Films that contain tellurium compared by electron affinity, band gap and ionisation energy

Below, electron affinity, band gap and ionisation energy for 8 films that contain tellurium. All of it was calculated in GPAW at the RPBE level. We used structures already relaxed with PBE and did not relax them again.

| crystal | crystal structure | film | electron affinity (eV) | band gap (eV) | ionisation energy (eV) |
|---|---|---|---|---|---|
| Ge3TeSeS(010) | Cm | 4.0 Å | 3.8 | 1.120 | 4.93 |
| MgCd2Te3(11-20) | P3m1 | 9.3 Å | 3.6 | 1.807 | 5.42 |
| TeO3(100) | Pnma | 13.2 Å | 8.0 | 0.304 | 8.32 |
| SnPbTe2(110) | P4/mmm | 9.7 Å | 3.7 | 0.365 | 4.06 |
| Pb2TeSe(11-20) | R-3m | 4.5 Å | 3.1 | 1.413 | 4.55 |
| Ge2Sn2Te3Se(010) | Cm | 10.8 Å | 3.8 | 0.696 | 4.45 |
| AlCuTe2(110) | I-42d | 10.8 Å | 4.0 | 0.988 | 4.96 |
| InCuTe2(11-20) | P3m1 | 6.6 Å | 4.2 | 0.510 | 4.70 |

The band gap spans from TeO3(100), at 0.304 eV, to MgCd2Te3(11-20), at 1.807 eV. A larger band gap usually comes with a smaller electron affinity here, with some exceptions. AlCuTe2(110) breaks this: its band gap is larger than that of SnPbTe2(110), 0.988 eV against 0.365 eV, yet its electron affinity is larger, 4.0 eV against 3.7 eV.